Longitudinal speed of sound and bulk modulus for a set of crystals of four elements

We have now completed PET-OMAD-S+D3(BJ) calculations in UPET for 10 crystals of four elements, and the table below gives the resulting longitudinal speed of sound and bulk modulus for each of them.

| crystal | structure | longitudinal speed of sound (km/s) | bulk modulus (GPa) |
|---|---|---|---|
| Cs2SnPbI6 | Pmc2_1 | 2.21 | 17.2 |
| Mg3Bi2S2Cl8 | C2/m | 3.70 | 36.1 |
| SrCaAsBr | P4/mmm | 4.11 | 39.1 |
| ZrHfPb2S6 | Pmc2_1 | 3.40 | 40.6 |
| CaMgPb2P4 | I-4 | 3.67 | 49.4 |
| In6Sb2As3P | P31m | 3.84 | 54.9 |
| Mg2AlAgS4 | I-42m | 5.48 | 67.4 |
| Al5GaSb2P4 | Cm | 5.77 | 72.9 |
| Ga6SbAsP4 | Cm | 5.21 | 75.2 |
| Li2BiPO6 | R3 | 4.93 | 84.2 |

The table suggests that a higher bulk modulus goes, more often than not, with a higher longitudinal speed of sound. The comparison between ZrHfPb2S6 and Mg3Bi2S2Cl8 runs the other way. Although the bulk modulus of ZrHfPb2S6 is higher, at 40.6 GPa against 36.1 GPa, its longitudinal speed of sound is lower, at 3.40 km/s against 3.70 km/s. The 3 crystals that contain lead have a mean longitudinal speed of sound of 3.09 km/s, against 4.72 km/s for the remaining ones.